Debye temperature and estimated Vickers hardness for a set of crystals that contain antimony

We calculate the Debye temperature and estimated Vickers hardness of 12 crystals that contain antimony. We use PET-OMat-S and run the calculations in UPET 0.3.1. The table below shows the results.

```
crystal,structure,elastic Debye temperature (K),estimated Vickers hardness (GPa)
GaIn3Sb2As2,Pmm2,214,3.33
AlIn7Sb2As6,Pm,229,3.63
Al3GaInSb5,Pm,243,3.75
Al2GaInSb4,I-42m,240,3.79
Al3In2Sb3As2,Cm,254,3.92
Al2In3SbAs4,Cm,263,4.24
Ga2InSbP2,Imm2,283,4.55
AlGa4Sb2As3,R3m,284,4.83
AlGa2SbAs2,I-4m2,300,5.12
Al4Sb2AsP,Fmm2,343,5.23
Al3GaSbAs3,Ima2,333,5.40
Ga3SbP2,I-4m2,329,5.67
```

The estimated Vickers hardness of Ga3SbP2 is 5.67 GPa. This is the highest value here. The lowest value belongs to GaIn3Sb2As2, at 3.33 GPa. The table shows a trend. The estimated Vickers hardness is usually higher in crystals whose Debye temperature is higher. An exception is Al4Sb2AsP against Ga3SbP2: Al4Sb2AsP has the higher Debye temperature of the two (343 K against 329 K), yet its estimated Vickers hardness of 5.23 GPa is lower than that of Ga3SbP2 (5.67 GPa). The mean estimated Vickers hardness is 3.89 GPa for the 7 crystals that contain indium and 5.25 GPa for all others. Calculations like these leave open whether each crystal can actually be made. A few may exist only on paper.